# Calculated electron affinity and band gap of films that contain selenium

This table lists the electron affinity and band gap of 10 films that contain selenium. All values were calculated with PBE+D3(BJ) in CP2K 2026.2. The structures used here were not relaxed with the same method. They had been relaxed with PBEsol first.

| crystal | crystal structure | film | electron affinity (eV) | band gap (eV) |
|---|---|---|---|---|
| AlInAg2Se4(100) | I-4 | 15.0 Å | 5.33 | 0.40 |
| InCuSe2(11-20) | P3m1 | 6.1 Å | 4.44 | 0.58 |
| NaSbTeSe(11-20) | R3m | 6.3 Å | 3.97 | 0.63 |
| Hg5Te4Se(010) | Cm | 6.8 Å | 3.81 | 0.88 |
| ZnSe2(110) | Pa-3 | 8.8 Å | 4.28 | 0.89 |
| AlCuSe2(110) | I-42d | 7.9 Å | 4.03 | 1.32 |
| Hg2SeS(11-20) | P3m1 | 4.3 Å | 3.94 | 1.52 |
| Bi2SeO2(101) | I4/mmm | 7.4 Å | 3.05 | 1.70 |
| Zn2SeS(010) | Pmc2_1 | 6.7 Å | 3.69 | 1.92 |
| La2SeO2(11-20) | P-3m1 | 6.1 Å | 1.89 | 1.93 |

Start with the extremes. AlInAg2Se4(100) has the largest electron affinity in the table, at 5.33 eV. La2SeO2(11-20) has the smallest, at 1.89 eV. Now compare electron affinity and band gap. Crystals with a larger electron affinity mostly have a smaller band gap. This is a tendency, not a strict rule. The trend does not hold for every pair. Compare ZnSe2(110) with NaSbTeSe(11-20). The electron affinity of ZnSe2(110) is 4.28 eV, that of NaSbTeSe(11-20) is 3.97 eV. But the band gap of ZnSe2(110) is larger, at 0.89 eV against 0.63 eV.